**Table of formation energy and maximum zone-centre phonon frequency without LO shift for crystals that contain aluminium**

For 8 crystals that contain aluminium, we calculated the formation energy and maximum zone-centre phonon frequency without LO shift with PBE, using the unnamed code, and gathered the results in the table.

```
crystal      structure  formation energy (eV/atom)  max. phonon at Γ, no LO shift (cm⁻¹)
HfNbAl6           C2/m                     −0.4060                                   338
Al2SbAs          P-4m2                     −0.2988                                   348
LuScAlBiO6          R3                     −2.6792                                   642
ScAlGa4N6           Cm                     −0.7595                                   659
Ti2AlN3         P6_3mc                     −1.2744                                   693
Zn6Al3GaO12         Cm                     −1.9214                                   742
AlGa2N3         P6_3mc                     −0.7460                                   785
AlGaAs2N4         P3m1                      0.0739                                   810
```

AlGaAs2N4 has the highest formation energy in the table, at 0.0739 eV/atom, and LuScAlBiO6 the lowest, at −2.6792 eV/atom. Whatever the maximum zone-centre phonon frequency without LO shift, the formation energy seems to go its own way in this table.